### Exercise: density, volume per atom and maximum zone-centre phonon frequency without LO shift for crystals of four elements

The table lists the density, volume per atom and maximum zone-centre phonon frequency without LO shift of 10 crystals of four elements. All values were calculated with r2SCAN in the unnamed plane-wave code.

```
crystal	density (g/cm³)	volume per atom (Å³)	max. phonon at Γ, no LO shift (cm⁻¹)
Mn6NiIrN2 (P4/mmm)	9.98	10.1	744.59
Ti2TaC2N (P-3m1)	8.48	10.3	661.38
HfTiZn2O6 (R3)	6.93	10.9	765.19
SrLi2Ta2O7 (I4/mmm)	6.74	11.8	789.26
LaIn2BiO6 (R32)	8.00	14.0	641.21
Ba3ZrSn2O9 (P4/mmm)	6.82	14.4	713.22
AlCuSeS (I2_12_12_1)	4.20	19.9	417.84
AlAgSeS (I2_12_12_1)	4.47	22.8	429.54
Al3Ga2InAs6 (Pm)	4.58	23.7	371.26
ZnHgTeSe (P3m1)	6.79	28.9	174.20
```

- The maximum zone-centre phonon frequency without LO shift and the volume per atom mostly move in opposite ways. A crystal with a higher maximum zone-centre phonon frequency without LO shift usually has a smaller volume per atom.
- Not every pair follows the trend. Take SrLi2Ta2O7 and Mn6NiIrN2, with a maximum zone-centre phonon frequency without LO shift of 789.26 cm⁻¹ and 744.59 cm⁻¹. The volume per atom values are 11.8 Å³ and 10.1 Å³. So the volume per atom of SrLi2Ta2O7 is larger, against the trend.
- Split the table in two. The 3 crystals that contain selenium have a mean maximum zone-centre phonon frequency without LO shift of 340.53 cm⁻¹. The rest have 669.44 cm⁻¹.